Calculated degree of spin polarisation near the Fermi level and maximum atomic spin moment for crystals that contain sulfur

Calculations with RPBE in GPAW 26.7.0 were carried out for 6 crystals that contain sulfur, and the resulting degree of spin polarisation near the Fermi level and maximum atomic spin moment are collected in the table. Structural relaxation was done separately with PBE+D3(BJ), and the relaxed structures were used as input.

| crystal | structure | degree of spin polarisation (%) | max. spin moment of an atom (μB) |
|---|---|---|---|
| LiRu3S6 | P-3m1 | 8.21 | 0.3 |
| VWSe2S2 | P-6m2 | 8.94 | 0.8 |
| Re2TeS3 | P3m1 | 13.87 | 0.3 |
| HfVSe3S | P3m1 | 67.24 | 1.2 |
| VPtS4 | P2/m | 74.47 | 1.1 |
| V2Se2S | P-3m1 | 99.83 | 1.8 |

A higher degree of spin polarisation near the Fermi level mostly goes together with a larger maximum atomic spin moment in this table. A counterexample is given by Re2TeS3 and VWSe2S2. Although Re2TeS3 has the higher degree of spin polarisation near the Fermi level (13.87 % against 8.94 %), a smaller maximum atomic spin moment is obtained for it (0.3 μB against 0.8 μB). The lowest degree of spin polarisation near the Fermi level is obtained for LiRu3S6 (8.21 %) and the highest degree of spin polarisation near the Fermi level for V2Se2S (99.83 %).